Computed maximum atomic spin moment and maximum gap near the Fermi level of point defects in crystals that contain silicon

DD-r2SCANH calculations in VASP gave the maximum atomic spin moment and maximum gap near the Fermi level listed here for 9 point defects in crystals that contain silicon. The crystal structures had been relaxed with r2SCAN beforehand.

\begin{tabular}{lrrrr}
\hline
crystal & crystal structure & defect & max. spin moment of an atom (μB) & max. gap near the Fermi level (eV) \\
\hline
SiC & P6\_3mc & Mn-doped, cell of 32 atoms & 3.337 & 0.439 \\
Si2N2O & Cmc2\_1 & Na-doped, cell of 30 atoms & 0.633 & 3.331 \\
SiSn6O8 & F-43m & Ga-doped, cell of 30 atoms & 0.367 & 1.792 \\
Mg2SiO4 & P-3m1 & In-doped, cell of 42 atoms & 0.304 & 5.368 \\
Cu2SiS3 & Cmc2\_1 & Cl-doped, cell of 36 atoms & 0.188 & 1.368 \\
Si4GeSnC4 & I-4 & Ga-doped, cell of 40 atoms & 0.170 & 1.116 \\
ZnAg2SiTe4 & I-4 & Bi-doped, cell of 40 atoms & 0.159 & 0.858 \\
SiS2 & I-42d & Ga-doped, cell of 24 atoms & 0.106 & 4.204 \\
Si & C2/m & 2.08\% Al & 0.052 & 0.417 \\
\hline
\end{tabular}

Sorting by maximum atomic spin moment gave no clear order in maximum gap near the Fermi level. In maximum atomic spin moment, the table spanned 0.052 μB (Si with 2.08% Al) to 3.337 μB (Mn-doped SiC).